## Calculated effective hole mass, effective electron mass and band gap for crystals that contain germanium

Below are calculated effective hole mass, effective electron mass and band gap for 6 crystals that contain germanium. Method: r2SCAN, program: VASP. These runs start from structures that PBEsol had already relaxed. Mean atomic mass comes from the formula alone, not from the calculations.

| crystal | structure | mean atomic mass (u) | hole mass (mₑ) | electron mass (mₑ) | band gap (eV) |
|---|---|---|---|---|---|
| ZrSiGeSnO8 | Pm | 36.55 | 1.700 | 0.4 | 2.53 |
| Li2CdGeO4 | C2/m | 32.86 | 1.536 | 0.4 | 2.59 |
| SiGeSn2O8 | Cmm2 | 38.84 | 1.513 | 0.3 | 2.15 |
| Si2GeSnO8 | Cmm2 | 31.29 | 1.394 | 0.3 | 3.18 |
| Si6GeSnO16 | C2/m | 25.66 | 1.305 | 0.4 | 4.23 |
| TiMnRhGe | F-43m | 69.59 | 0.318 | 3.1 | 0.43 |

The band gap runs from 0.43 eV for TiMnRhGe up to 4.23 eV for Si6GeSnO16. The order by mean atomic mass is the order by band gap turned upside down.